### Calculated values of maximum zone-centre phonon frequency without LO shift and band gap across crystals that contain lithium

This table collects the calculated maximum zone-centre phonon frequency without LO shift and band gap of 16 crystals that contain lithium. VASP serves for all calculations, which use PBE.

| crystal | structure | max. phonon at Γ, no LO shift (cm⁻¹) | band gap (eV) |
|---|---|---|---|
| Li2AlPb | P4/mmm | 338 | 0.0 |
| Li3La | P4/mmm | 293 | 0.0 |
| CaLi5 | P6/mmm | 369 | 0.0 |
| Li2PdI6 | I4/mmm | 204 | 0.0 |
| LiMgHgPd | F-43m | 326 | 0.0 |
| Li2InPb | P4/mmm | 280 | 0.0 |
| LiCrAsBr | P3m1 | 309 | 0.5 |
| BaLiAs | P-6m2 | 339 | 0.6 |
| LiCrAsCl | P3m1 | 314 | 0.8 |
| LiAg3O2 | R-3m | 767 | 0.9 |
| LiAgF2 | Pmn2_1 | 494 | 1.2 |
| Li4GeCS6 | Cm | 933 | 1.3 |
| Li2TaNbO6 | Fm-3m | 953 | 2.0 |
| LiPbIO | C2/m | 569 | 2.4 |
| LiAlTe2 | I-42d | 327 | 2.4 |
| Li2ZrMoO6 | R3 | 837 | 2.6 |

The 4 crystals that contain oxygen have a mean band gap of 2.0 eV, and the remaining ones a mean band gap of 0.6 eV. The band gap and the maximum zone-centre phonon frequency without LO shift follow a common trend: where the band gap is larger, the maximum zone-centre phonon frequency without LO shift is usually higher too. The trend does not hold for LiCrAsCl and CaLi5. Although the band gap of LiCrAsCl is larger (0.8 eV against 0.0 eV), its maximum zone-centre phonon frequency without LO shift is lower (314 cm⁻¹ against 369 cm⁻¹).

The band gaps here follow PBE, which usually gives smaller values than measurement.